### Calculated outward shift of the neighbours and defect formation energy of sulfur vacancies in crystals that contain sulfur

The following table holds 11 sulfur vacancies in crystals that contain sulfur. For each of them the outward shift of the neighbours and defect formation energy were calculated with PET-OMat-S+D3(BJ), and the program used was UPET.

```
crystal   crystal structure                                      defect  mean outward shift of neighbours (Å)  defect formation energy (eV)
Sn2Se3S                P3m1                 S vacancy, cell of 23 atoms                                   0.0                          1.62
Sn4SeS7                  Pm   S vacancy (site 7 of 7), cell of 23 atoms                                   0.0                          1.73
HfSn3S8                  Cm   S vacancy (site 8 of 8), cell of 23 atoms                                   0.0                          1.83
ZrSnSeS3               P3m1   S vacancy (site 3 of 3), cell of 23 atoms                                   0.0                          1.87
GaInS2                P-6m2  S vacancy (next to 3 In), cell of 31 atoms                                  -0.2                          2.16
In4Se3S                P3m1                 S vacancy, cell of 31 atoms                                  -0.3                          2.61
Ga2SeS                  R3m                 S vacancy, cell of 27 atoms                                  -0.2                          3.14
Zr2SeS3               P-3m1   S vacancy (site 2 of 3), cell of 35 atoms                                   0.3                          3.27
Mo2SeS3               P-3m1   S vacancy (site 1 of 3), cell of 35 atoms                                   0.0                          3.42
Mo4SeS7                  Pm   S vacancy (site 5 of 7), cell of 23 atoms                                   0.0                          3.43
MoSeS                 P-6m2                 S vacancy, cell of 23 atoms                                   0.0                          3.52
```

Of all the crystals in the table, the S vacancy in MoSeS has the highest defect formation energy, 3.52 eV, and the S vacancy in Sn2Se3S the lowest, 1.62 eV. For these crystals, the defect formation energy does not rise or fall in any regular way with the outward shift of the neighbours. Splitting the table in two, we find a mean defect formation energy of 1.76 eV for the 4 crystals that contain tin and of 3.08 eV for the rest.